Table of mean nearest-neighbour distance, density, maximum atomic spin moment and orbital moment of the most magnetic element for crystals that contain manganese

Calculations with LDA in GPAW yield the mean nearest-neighbour distance, density, maximum atomic spin moment and orbital moment of the most magnetic element of 10 crystals that contain manganese, which the table collects.

\begin{tabular}{lrrrrr}
\hline
crystal & structure & mean nearest-neighbour distance (Å) & density (g/cm³) & max. spin moment of an atom (μB) & orbital moment of the most magnetic element (μB) \\
\hline
MnFe & CsCl type & 2.375 & 8.91 & 1.6 & 0.0407 \\
MnFe2Co & P4/mmm & 2.376 & 9.02 & 2.0 & 0.0574 \\
MnFe3Co2 & P-3m1 & 2.383 & 8.97 & 2.4 & 0.0629 \\
MnCo & CsCl type & 2.406 & 8.82 & 2.5 & 0.0285 \\
MnNi3 & Cu3Au type & 2.444 & 9.29 & 2.7 & 0.0377 \\
MnNi6Sn & P4/mmm & 2.452 & 9.78 & 2.7 & 0.0345 \\
MnGaNi2 & I4/mmm & 2.474 & 8.96 & 2.9 & 0.0405 \\
Ti2MnAl2FePt2 & P-4m2 & 2.570 & 10.30 & 1.0 & -0.0129 \\
MnInPd2 & Heusler & 2.698 & 10.50 & 3.6 & 0.0230 \\
MnAu2Sn & Heusler & 2.828 & 13.54 & 3.7 & 0.0022 \\
\hline
\end{tabular}

Of the crystals in the table, MnFe3Co2 has the highest orbital moment of the most magnetic element, 0.0629 μB, and Ti2MnAl2FePt2 the lowest orbital moment of the most magnetic element, -0.0129 μB. As a tendency, the mean nearest-neighbour distance is smaller in those crystals whose orbital moment of the most magnetic element is higher. MnGaNi2 and MnCo depart from this pattern. The orbital moment of the most magnetic element is higher for MnGaNi2 (0.0405 μB) than for MnCo (0.0285 μB), yet the mean nearest-neighbour distance of MnGaNi2, at 2.474 Å, is larger than the 2.406 Å found for MnCo.